The table below lists the lattice parameter a, band gap and lattice parameter b of 7 crystals of space group Pmmm, as I calculated them with PW91 in VASP. The mean atomic mass is listed for reference and follows from the formula alone.

| crystal | a (Å) | band gap (eV) | mean atomic mass (u) | b (Å) |
|---|---|---|---|---|
| CsGeI2Br | 4.4737 | 1.61 | 108 | 5.528 |
| SrCaTiSnO6 | 4.0124 | 2.81 | 39 | 5.643 |
| SrTiSnPbO6 | 4.0537 | 2.52 | 56 | 5.686 |
| BaSrTiSnO6 | 4.0769 | 2.36 | 49 | 5.734 |
| ZrSiGe2O8 | 2.9499 | 1.15 | 33 | 6.491 |
| ZrHfSiGeO8 | 3.0428 | 1.34 | 42 | 6.556 |
| ZrHf2SiO8 | 3.1282 | 1.97 | 50 | 6.651 |

No crystal here has a lattice parameter a above that of CsGeI2Br (4.4737 Å) or below that of ZrSiGe2O8 (2.9499 Å). The mean atomic mass tends to grow with the lattice parameter a, with some exceptions. One deviation concerns SrCaTiSnO6 and ZrHfSiGeO8: with 4.0124 Å against 3.0428 Å, SrCaTiSnO6 has the larger lattice parameter a, yet its mean atomic mass, 39 u, is lower than the 42 u of ZrHfSiGeO8. The 3 crystals that contain zirconium have a mean lattice parameter a of 3.0403 Å, the others one of 4.1542 Å.